**Crystals of three elements: computed Poisson's ratio and estimated Vickers hardness**

This entry collects Poisson's ratio and estimated Vickers hardness of 13 crystals of three elements, each obtained with PET-OMAD-S+D3(BJ) in UPET.

| crystal | structure | Poisson's ratio | estimated Vickers hardness (GPa) |
|---|---|---|---|
| AlGa4Sb5 | R3m | 0.2880 | 4.0 |
| Al2In3As5 | Imm2 | 0.3116 | 4.2 |
| Al3AsP2 | Imm2 | 0.2916 | 6.0 |
| B4As3N | P-43m | 0.2018 | 20.2 |
| Al4GaP5 | Imm2 | 0.2882 | 6.5 |
| In2SbAs | P-4m2 | 0.3135 | 3.4 |
| Al5As2P3 | R3m | 0.2910 | 5.9 |
| Al4As3P | Amm2 | 0.2923 | 5.6 |
| Al4AsP3 | P-43m | 0.2925 | 6.0 |
| Al5AsP4 | R3m | 0.2907 | 6.2 |
| GaInP2 | P-4m2 | 0.3052 | 5.2 |
| Al5InP6 | Cm | 0.2993 | 5.9 |
| AlGeP | P3m1 | 0.2765 | 6.3 |

The Poisson's ratio of In2SbAs, 0.3135, is the highest Poisson's ratio listed, while that of B4As3N, 0.2018, is the lowest Poisson's ratio. Where the Poisson's ratio is higher, the estimated Vickers hardness is mostly lower. Al4AsP3 and AlGa4Sb5 go against this tendency: Al4AsP3 has the higher Poisson's ratio (0.2925 against 0.2880), yet its estimated Vickers hardness is higher (6.0 GPa against 4.0 GPa).